### Summary of density of states near the Fermi level and volume per atom in crystals that contain aluminium

For 13 crystals that contain aluminium, density of states near the Fermi level and volume per atom were calculated with PBEsol in VASP 6.6.1 and are tabulated below.

| crystal | structure | DOS within 0.2 eV of the Fermi level (states/eV per atom) | volume per atom (Å³) |
|---|---|---|---|
| Al5Ni3CuRh | P4mm | 0.36 | 12.263 |
| Al4NiIr2Ru | Cmmm | 0.30 | 12.928 |
| Al3Cu3Ir2 | C2/m | 0.30 | 13.021 |
| Hf2AlInO6 | P4/mmm | 0.07 | 13.098 |
| Al4CuRu | C2/m | 0.22 | 13.849 |
| Al3Cu2Ag2 | I4mm | 0.22 | 14.440 |
| Al2CuAg2 | R3m | 0.23 | 15.307 |
| AlP | WC type | 0.31 | 16.441 |
| Al3InAu2 | Fmm2 | 0.35 | 18.254 |
| AlSbAsN | P3m1 | 0.29 | 20.139 |
| LaAl3Au | I4mm | 0.25 | 20.436 |
| Al2BSb2As | P3m1 | 0.10 | 23.957 |
| AlAuTe2 | P3m1 | 0.27 | 30.235 |

With 0.36 states/eV per atom, Al5Ni3CuRh tops the table in density of states near the Fermi level. At the bottom is Hf2AlInO6, with 0.07 states/eV per atom. The density of states near the Fermi level and the volume per atom show no clear relation in this table.